# Table of minimum direct gap and effective hole mass for crystals of three elements

VASP calculations at the PBE level provide the minimum direct gap and effective hole mass listed here for 6 crystals of three elements.

| crystal | minimum direct gap (eV) | hole mass (mₑ) |
|---|---|---|
| Y12SiO20 (I23) | 3.170 | 2.39 |
| HfTi3O8 (P2/m) | 1.961 | 2.34 |
| SiP2O7 (P6_3/m) | 5.768 | 1.88 |
| CsSbSe2 (P2/c) | 1.483 | 1.84 |
| TiSiSe4 (P2) | 0.527 | 0.80 |
| Mg2Zn3Se5 (R3m) | 1.459 | 0.34 |

With 2.39 mₑ, Y12SiO20 has the largest effective hole mass listed, while Mg2Zn3Se5 has the smallest at 0.34 mₑ. The table shows a tendency for a larger minimum direct gap to go along with a larger effective hole mass. Not every pair follows this. For SiP2O7, the minimum direct gap is larger than for Y12SiO20 (5.768 eV against 3.170 eV), but the effective hole mass is smaller (1.88 mₑ against 2.39 mₑ). The 3 crystals that contain selenium have a mean effective hole mass of 0.99 mₑ, the others one of 2.20 mₑ.